The table below lists the Debye temperature, elastic constant C44 and mean nearest-neighbour distance of 16 crystals that contain magnesium, all calculated with rigid-ion Morse in LAMMPS.

\begin{tabular}{lrrrr}
\hline
crystal & structure & elastic Debye temperature (K) & C44 (GPa) & mean nearest-neighbour distance (Å) \\
\hline
Mg3ZnO4 & P3m1 & 450 & 32.07 & 1.9768 \\
Sr3MgO4 & P4/mmm & 414 & 33.79 & 2.3547 \\
Mg3Al2O6 & R3m & 480 & 34.81 & 1.9184 \\
MgO & wurtzite & 466 & 40.75 & 1.9858 \\
MgZn3Si2Sn2O12 & R3 & 528 & 41.69 & 1.8930 \\
MgZn5O6 & P31m & 394 & 42.43 & 1.9631 \\
MgZn5O6 & R3 & 394 & 42.51 & 1.9629 \\
MgSiO3 & R32 & 726 & 46.17 & 1.8561 \\
MgTiZnSnO6 & R3 & 536 & 46.86 & 1.9714 \\
MgTiO3 & R-3 & 692 & 56.58 & 1.9290 \\
MgO & zinc blende & 482 & 57.88 & 1.9896 \\
MgZnGe2O6 & R3 & 621 & 59.97 & 1.8762 \\
Mg3SiO5 & P4/nmm & 719 & 92.78 & 1.7970 \\
Mg4ZnO5 & I4/mmm & 768 & 108.41 & 2.1019 \\
SrMgTi2O6 & Fm-3m & 700 & 119.91 & 2.0960 \\
MgAl2O4 & spinel & 747 & 120.76 & 1.9168 \\
\hline
\end{tabular}

On the whole, a higher elastic constant C44 goes along with a higher Debye temperature in this set. One pair that goes against the trend is MgZn5O6 (R3) and Mg3Al2O6. The elastic constant C44 is 42.51 GPa for MgZn5O6 (R3) and 34.81 GPa for Mg3Al2O6, while the Debye temperature is 394 K and 480 K, so the Debye temperature of MgZn5O6 (R3) is lower despite its higher elastic constant C44. The same happens with MgZnGe2O6 and MgSiO3, where MgZnGe2O6 has a higher elastic constant C44 of 59.97 GPa against 46.17 GPa for MgSiO3 and still ends up with a lower Debye temperature, 621 K as opposed to 726 K. For MgSiO3 and MgTiZnSnO6 the elastic constant C44 is practically the same (46.17 GPa and 46.86 GPa), whereas the Debye temperature comes out at 726 K and 536 K respectively.

As with any calculation of this kind, it remains open whether all of these crystals can be made, and some of them exist only on paper.